### Point defects in crystals that contain sulfur and their gap between filled and empty levels, outward shift of the neighbours, defect formation energy and maximum shift of a host atom

For 13 point defects in crystals that contain sulfur we ran PBEsol calculations in Quantum ESPRESSO. The table shows the resulting gap between filled and empty levels, outward shift of the neighbours, defect formation energy and maximum shift of a host atom.

```
crystal,crystal structure,defect,gap between filled and empty levels (eV),mean outward shift of neighbours (Å),defect formation energy (eV),max. shift of a host atom (Å)
Na4Ag4Te2SeS,I4mm,"Na vacancy (next to 4 Ag, 1 Se and 4 Te), cell of 23 atoms",0.00,-0.009,1.80,0.083
LaAgSO,P4/nmm,"Ag-on-S antisite, cell of 32 atoms",0.00,-0.009,3.27,0.103
Cd2SeS,P3m1,"Cd vacancy (next to 3 S and 1 Se), cell of 35 atoms",0.00,-0.117,3.60,0.270
ZrSiS,Cmme,"Si vacancy, +1.6% biaxial strain in the (110) plane, cell of 23 atoms",0.00,-0.006,2.27,0.073
ZnCd3S4,Cm,"Zn-on-Cd antisite (site 1 of 3), cell of 32 atoms",1.19,-0.150,-0.33,0.181
Hg2SeS,P-4m2,"S vacancy, cell of 31 atoms",0.32,-0.017,1.34,0.759
Cd2HgS3,P3m1,"S vacancy (site 6 of 6), cell of 35 atoms",0.43,-0.419,2.72,0.705
WS2,–,"S-on-W antisite, sheet, cell of 36 atoms",0.46,0.046,7.36,0.093
CdZnS2,R3m,"S vacancy (next to 3 Cd and 1 Zn), cell of 27 atoms",1.89,-0.300,1.92,0.579
Zr2SN2,P6_3/mmc,"S vacancy, cell of 29 atoms",0.00,-0.010,3.73,0.059
Zn2Cd2SeS3,Pm,"S vacancy (site 3 of 3), cell of 31 atoms",1.68,-0.281,2.16,0.653
CaSO4,P6_222,"Ca vacancy, cell of 35 atoms",0.00,0.070,11.25,0.154
Cd3Se2S,Cm,"Se vacancy (site 4 of 4), cell of 23 atoms",1.19,-0.246,2.48,0.874
```

Crystals with a larger outward shift of the neighbours tend to have a smaller maximum shift of a host atom, though not in every case. An example that breaks the pattern: the Ca vacancy in CaSO4 (outward shift of the neighbours 0.070 Å, maximum shift of a host atom 0.154 Å) and the S vacancy in Zr2SN2 (outward shift of the neighbours -0.010 Å, maximum shift of a host atom 0.059 Å). Although the outward shift of the neighbours of the Ca vacancy in CaSO4 is larger, its maximum shift of a host atom is larger. Taking only the 6 crystals that contain cadmium, the mean outward shift of the neighbours comes to -0.252 Å. The rest of the table gives 0.009 Å.

The defect energies are for neutral defects, with atoms exchanged with the pure elements.